### Sheets that contain selenium: energy above the bulk and layer spacing

This table holds 8 sheets that contain selenium. Each row gives the energy above the bulk and layer spacing, calculated with PBE+D3(BJ) in the unnamed code.

| crystal | form | energy above the bulk (J/m²) | layer spacing (Å) |
|---|---|---|---|
| WSe2 | 2 layers | 0.606 | 6.4052 |
| Mo4Te6SeS | 2 layers | 0.575 | 13.1137 |
| NbWSe4 | 3 layers | 0.655 | 6.2490 |
| Hf2Te2SeS | 2 layers | 0.449 | 6.4959 |
| Ga2TeSe | 3 layers | 0.335 | 8.0576 |
| BiSb3Te4Se2 | 3 layers | 0.428 | 9.8595 |
| NbWSe2S2 | 4 layers | 0.703 | 6.0426 |
| BiSbSe3 | 2 layers | 0.415 | 9.4752 |

The table shows a trend. The energy above the bulk is usually lower in crystals whose layer spacing is larger. An exception is Mo4Te6SeS against Ga2TeSe. Its layer spacing is larger (13.1137 Å against 8.0576 Å), yet its energy above the bulk is higher (0.575 J/m² against 0.335 J/m²). Group the crystals. Those that contain tungsten (3 of them) average 6.2323 Å in layer spacing. The remaining ones average 9.4004 Å. The layer spacing ranges from 6.0426 Å for NbWSe2S2 to 13.1137 Å for Mo4Te6SeS.